### Band gaps of crystals that contain tantalum

For 7 crystals that contain tantalum, the band gaps were calculated with PW91. The program used was ABINIT. The table below shows the results. The structures used here are not relaxed with the same method. They were relaxed earlier with PBEsol. Unlike the other columns, the mean atomic mass is fixed by the formula and needs no calculation.

| crystal | band gap (eV) | mean atomic mass (u) |
|---|---|---|
| Ta2MnSnO8 (C2/m) | 1.1 | 55.29 |
| Li7TaO6 (R3) | 4.5 | 23.25 |
| Ta3NiSi4 (Pm) | 0.0 | 89.24 |
| TaNbO5 (Pm) | 1.8 | 50.55 |
| TaWCN (Pmm2) | 0.0 | 97.70 |
| Cs2TaAgS4 (Fddd) | 2.6 | 85.36 |
| TaNbW4 (Cmmm) | 0.0 | 168.20 |

The mean band gap is 2.5 eV for the 3 crystals that contain oxygen and 0.7 eV for the crystals that do not. The band gap and the mean atomic mass tend to move in opposite directions: a larger band gap usually goes with a lower mean atomic mass. The tendency does not hold for Cs2TaAgS4 and Ta2MnSnO8. For Cs2TaAgS4, the band gap is 2.6 eV and the mean atomic mass is 85.36 u. For Ta2MnSnO8, they are 1.1 eV and 55.29 u. So Cs2TaAgS4 has the larger band gap but the higher mean atomic mass.